The values of minimum direct gap and effective hole mass shown here for 12 crystals that contain selenium come from TPSS calculations carried out in VASP. The geometries used here come from an earlier relaxation with PBE+D3(BJ). The mean atomic mass depends only on the formula, so it is not an outcome of the calculations.

| crystal | mean atomic mass (u) | minimum direct gap (eV) | hole mass (mₑ) |
|---|---|---|---|
| BiSb3Te2Se4 (Pm) | 114.5 | 0.32 | 0.12 |
| BiSbTeSe2 (R-3m) | 123.3 | 0.38 | 0.15 |
| BiSbTeSe2 (R3m) | 123.3 | 0.41 | 0.13 |
| GaInSe2 (R3m) | 85.6 | 0.48 | 0.16 |
| In4Se3S (P3m1) | 91.0 | 0.54 | 0.17 |
| MoTeSe (P-6m2) | 100.8 | 0.68 | 0.74 |
| Ga3InSe2S2 (P3m1) | 68.3 | 1.09 | 0.30 |
| W3MoSe8 (Imm2) | 106.6 | 1.21 | 0.85 |
| WMoSe2S2 (Cm) | 83.6 | 1.40 | 0.75 |
| MoSe2 (R3m) | 84.6 | 1.55 | 0.86 |
| MoSeS (P6_3mc) | 69.0 | 1.60 | 0.77 |
| Al2TeSe (R3m) | 65.1 | 1.67 | 0.36 |

In this set, BiSb3Te2Se4 has the smallest effective hole mass, at 0.12 mₑ, and MoSe2 the largest effective hole mass, at 0.86 mₑ. Crystals with a larger minimum direct gap mostly show a larger effective hole mass as well, with some exceptions. Comparing Al2TeSe and W3MoSe8 shows an exception. The minimum direct gap is larger for Al2TeSe (1.67 eV) than for W3MoSe8 (1.21 eV). The effective hole mass, however, is smaller for Al2TeSe (0.36 mₑ) than for W3MoSe8 (0.85 mₑ). Averaged over the 5 entries that contain molybdenum, the effective hole mass comes to 0.79 mₑ, against 0.20 mₑ for the remaining crystals.

Calculations of this kind do not show whether all of these crystals can be made, and some of them exist only on paper.